We calculated the minimum direct gaps of 8 crystals that contain molybdenum with r2SCAN+rVV10, using VASP, and collect the results here. All calculations start from structures relaxed with PBE+D3(BJ). Only the mean atomic mass is not a calculated result. It is obtained from the chemical formula.

```
crystal,structure,mean atomic mass (u),minimum direct gap (eV)
WMoTeSe3,Pmn2_1,107.4,1.0
Mo2Se3S,C2/m,76.8,1.4
WMoSe4,Pm,99.3,1.4
WMoSe4,P-6m2,99.3,1.4
WMoO4,P-6m2,57.3,1.5
W3MoS8,P-6m2,75.3,1.6
WMoS4,P-6m2,68.0,1.7
WMoSeS3,Pm,75.8,1.7
```

In the series WMoO4 1.5 eV, WMoS4 1.7 eV, WMoSe4 (P-6m2) 1.4 eV, with one element changing down its group, the minimum direct gap does not follow a single direction. As a rule, the mean atomic mass is lower where the minimum direct gap is larger, with some exceptions. The trend does not hold for WMoSeS3 and WMoO4. With 1.7 eV against 1.5 eV, WMoSeS3 has the larger minimum direct gap, and still its mean atomic mass, at 75.8 u, is higher than that of WMoO4, at 57.3 u. The mean minimum direct gap is 1.6 eV for the 4 crystals that contain sulfur and 1.3 eV for all others.